## Density and volume per atom for crystals that contain ytterbium

Calculated values of density and volume per atom for 9 crystals that contain ytterbium follow. Method: SevenNet-0. Program: SevenNet 0.13.0. The mean atomic mass is not a calculated result. It follows from the formula.

| crystal | mean atomic mass (u) | density (g/cm³) | volume per atom (Å³) |
|---|---|---|---|
| YbNi2Ge2 (I4/mmm) | 87.14 | 8.91 | 16.240 |
| YbO (rock salt) | 94.52 | 11.75 | 13.358 |
| YbS (rock salt) | 102.56 | 7.48 | 22.755 |
| CaYbMg4Bi4 (C2/m) | 114.63 | 6.18 | 30.814 |
| YbPd5 (P6/mmm) | 117.53 | 10.70 | 18.238 |
| BaYbMg4Bi4 (C2/m) | 124.35 | 6.26 | 33.004 |
| YbSe (rock salt) | 126.01 | 8.08 | 25.894 |
| YbMg2Bi2 (P-3m1) | 127.92 | 6.90 | 30.773 |
| YbTe (rock salt) | 150.32 | 7.83 | 31.884 |

The largest volume per atom belongs to BaYbMg4Bi4, at 33.004 Å³. The smallest volume per atom belongs to YbO, at 13.358 Å³. A larger volume per atom mostly goes with a lower density in this table.

YbTe runs against this: its volume per atom is larger than that of YbMg2Bi2 (31.884 Å³ against 30.773 Å³), yet its density is higher (7.83 g/cm³ against 6.90 g/cm³). YbTe is the denser of the two although its volume per atom is larger. The reason is the mean atomic mass: 150.32 u for YbTe against 127.92 u for YbMg2Bi2. Mean volume per atom: 31.530 Å³ for the 3 crystals that contain magnesium, 21.395 Å³ for the rest.